The table gives density, band gap, mean nearest-neighbour distance and formation energy for 7 crystals of space group Pc, calculated with PBE+D3(BJ) in VASP 6.6.1.

\begin{tabular}{lrrrr}
\hline
crystal & density (g/cm³) & band gap (eV) & mean nearest-neighbour distance (Å) & formation energy (eV/atom) \\
\hline
Zn2SiGeN4 & 5.4 & 2.49 & 1.85 & -0.56 \\
YInTe2Cl2 & 4.4 & 1.61 & 2.68 & -1.26 \\
As4P3Cl3 & 3.5 & 0.73 & 2.31 & -0.11 \\
Zn2GeSnN4 & 6.2 & 0.71 & 1.96 & -0.14 \\
Ta2PN2F & 9.1 & 0.00 & 2.13 & -1.22 \\
Ta2PBrN2 & 7.5 & 0.00 & 2.22 & -0.65 \\
Ta2PIN2 & 7.9 & 0.00 & 2.26 & -0.56 \\
\hline
\end{tabular}

As a rule, though not in every case, the crystals with a larger band gap have a lower density. Zn2SiGeN4 and As4P3Cl3 go against this tendency. The band gap of Zn2SiGeN4 is 2.49 eV and that of As4P3Cl3 is 0.73 eV, but the density of Zn2SiGeN4, 5.4 g/cm³, is higher than that of As4P3Cl3, 3.5 g/cm³. The 4 crystals that contain phosphorus have a mean band gap of 0.18 eV, the others one of 1.60 eV. Not all of these crystals are necessarily possible to make, which these calculations cannot show, and some exist only on paper.